# Calculated values of electron affinity, minimum direct gap and ionisation energy across films with (110) faces

The table below lists the calculated electron affinity, minimum direct gap and ionisation energy of 11 films with (110) faces. All values were obtained with PW91 in PySCF 2.15.1. All structures had previously been relaxed with PBEsol, a different method from the one used for the properties.

| crystal | crystal structure | film | electron affinity (eV) | minimum direct gap (eV) | ionisation energy (eV) |
|---|---|---|---|---|---|
| SnS(110) | rock salt | 12.2 Å | 3.808 | 0.7 | 4.397 |
| InTe(110) | C2/m | 8.3 Å | 4.407 | 0.8 | 4.812 |
| HgTe(110) | zinc blende | 9.2 Å | 4.153 | 0.7 | 4.827 |
| Ba3Pb2S5(110) | – | 11 Å, Pb at the surface | 4.644 | 0.6 | 5.228 |
| HgS(110) | zinc blende | 8.3 Å | 4.629 | 0.8 | 5.465 |
| CdSe(110) | – | 9 Å, Se at the surface | 4.200 | 1.5 | 5.679 |
| AlP(110) | zinc blende | 17.4 Å | 4.608 | 1.5 | 5.785 |
| SnSe2(110) | I-42d | 8.2 Å | 4.727 | 1.1 | 5.854 |
| CdS(110) | zinc blende | 12.4 Å | 4.448 | 1.6 | 6.023 |
| AlAgS2(110) | I-42d | 6.0 Å | 4.329 | 2.0 | 6.195 |
| BN(110) | zinc blende | 6.4 Å | 4.380 | 2.6 | 6.648 |

Crystals with a larger minimum direct gap tend to have a higher ionisation energy as well. The trend does not hold for InTe(110) and Ba3Pb2S5(110). Although the minimum direct gap of InTe(110), 0.8 eV, is larger than that of Ba3Pb2S5(110), 0.6 eV, its ionisation energy is lower, at 4.812 eV against 5.228 eV. The values of the minimum direct gap span from 0.6 eV, found for Ba3Pb2S5(110), to 2.6 eV, found for BN(110).